Crystals of four elements: calculated densities of states near the Fermi level

This table gives densities of states near the Fermi level for 10 crystals of four elements. The values are not measured. They were calculated with PBEsol, using FLEUR MaX-R8.1. The structures used here are not relaxed with the same method. They were relaxed earlier with PBE. Unlike the other columns, the mean atomic mass is fixed by the formula and needs no calculation.

```
crystal,structure,mean atomic mass (u),DOS within 0.2 eV of the Fermi level (states/eV per atom)
MnCoNiSi,F-43m,50.2,0.919
Hf4Mo2BN,P-3m1,116.3,0.925
AlAgRhRu,F-43m,84.7,1.224
Mn4AlGaB4,C2/m,36.0,0.584
TiVWN3,P3m1,54.1,0.506
HfCr2CN2,P3m1,53.8,0.555
Al3SbAsP3,Pmm2,46.3,0.249
HfTi2MoSi4,Pmm2,60.3,0.516
NiCuAg4Sn2,Pm,98.9,0.397
GaInSbP,R3m,84.3,0.157
```

The density of states near the Fermi level does not follow the mean atomic mass in any clear way for these crystals. AlAgRhRu has the highest density of states near the Fermi level, 1.224 states/eV per atom. GaInSbP has the lowest, 0.157 states/eV per atom. For AlAgRhRu and GaInSbP, the mean atomic mass is 84.7 u and 84.3 u, respectively, which is nearly the same. The density of states near the Fermi level is 1.224 states/eV per atom and 0.157 states/eV per atom, which is clearly different. This type of calculation does not establish that all of these crystals can be made, and some of them have never existed outside calculations.